**Calculated values of minimum direct gaps for crystals that contain aluminium**

In the table that follows, 12 crystals that contain aluminium are listed together with their minimum direct gaps. These values were not measured but calculated, with G0W0@PBE in VASP. Relaxation of the crystal structures had been carried out earlier, with PBE. The mean atomic mass listed in the table followed from the formula alone, not from the calculations.

\begin{tabular}{lrrr}
\hline
crystal & structure & minimum direct gap (eV) & mean atomic mass (u) \\
\hline
Al2BN3 & P3m1 & 5.511 & 17.8 \\
VAlO4 & I-4m2 & 1.870 & 23.7 \\
AlGaO3 & R3c & 5.816 & 28.9 \\
YSc2AlO6 & R3 & 6.666 & 30.2 \\
AlGa3O6 & R3 & 5.070 & 33.2 \\
ScAl2InN4 & P3m1 & 2.624 & 33.7 \\
AlAgO2 & R3m & 2.770 & 41.7 \\
AlInP2 & R3m & 2.151 & 50.9 \\
Al3InAs2P2 & Pm & 1.722 & 50.9 \\
GaAl3As4 & P-4m2 & 1.942 & 56.3 \\
AlInAsP & P3m1 & 1.336 & 61.9 \\
AlInAs2 & P3m1 & 0.995 & 72.9 \\
\hline
\end{tabular}

Of all the crystals listed, YSc2AlO6 had the largest minimum direct gap and AlInAs2 the smallest. In most cases, a crystal with a higher mean atomic mass than another had a smaller minimum direct gap. An exception was found in AlAgO2 and VAlO4. Although the mean atomic mass was higher for AlAgO2 (41.7 u) than for VAlO4 (23.7 u), the minimum direct gap of AlAgO2 was larger: 2.770 eV against 1.870 eV. YSc2AlO6 and Al2BN3 also ran against the tendency. YSc2AlO6 had the higher mean atomic mass, 30.2 u against 17.8 u, but its minimum direct gap was larger, 6.666 eV compared with 5.511 eV. A similar mean atomic mass did not mean a similar minimum direct gap. The crystals AlGa3O6 and ScAl2InN4 had a mean atomic mass of 33.2 u and 33.7 u, but a minimum direct gap of 5.070 eV and 2.624 eV.